### Calculated maximum gap near the Fermi level, distance to the site's neighbours and change in volume per atom for chlorine-doped crystals

For 11 chlorine-doped crystals we calculated maximum gap near the Fermi level, distance to the site's neighbours and change in volume per atom with r2SCAN+D3(BJ), using VASP 6.6.1, and collected the results in the table.

```
crystal     crystal structure                      defect  max. gap near the Fermi level (eV)  mean distance to neighbours (Å)  change in volume (%)
BiSI                     Pnma  Cl-doped, cell of 24 atoms                                 2.1                            2.880                 −1.74
HfSnS4                   P3m1  Cl-doped, cell of 24 atoms                                 1.5                            2.653                 −0.59
Hf2SnS6                 P-3m1  Cl-doped, cell of 36 atoms                                 1.3                            2.653                 −0.35
ZrSnSeS3                 P3m1  Cl-doped, cell of 24 atoms                                 1.1                            2.763                  0.86
BiI                      C2/m  Cl-doped, cell of 24 atoms                                 1.0                            2.807                 −1.32
ZrHf2Se4S2                 Cm  Cl-doped, cell of 27 atoms                                 1.0                            2.697                 −0.74
SnSe2               CdI2 type  Cl-doped, cell of 27 atoms                                 1.0                            2.819                  0.58
ZrHfSe2S2               P-3m1  Cl-doped, cell of 24 atoms                                 0.9                            2.649                 −1.15
W2Se3S                   P3m1  Cl-doped, cell of 24 atoms                                 0.7                            2.534                  0.40
WMo3Se3S5                  Pm  Cl-doped, cell of 24 atoms                                 0.6                            2.533                  0.40
BiSb3Te6                  R3m  Cl-doped, cell of 30 atoms                                 0.3                            3.044                 −0.30
```

The maximum gaps near the Fermi level do not follow the distances to the site's neighbours in any recognisable pattern. The distance to the site's neighbours ranges from 2.533 Å for Cl-doped WMo3Se3S5 up to 3.044 Å for Cl-doped BiSb3Te6. The 3 crystals that contain bismuth have a mean distance to the site's neighbours of 2.910 Å. The others average 2.663 Å.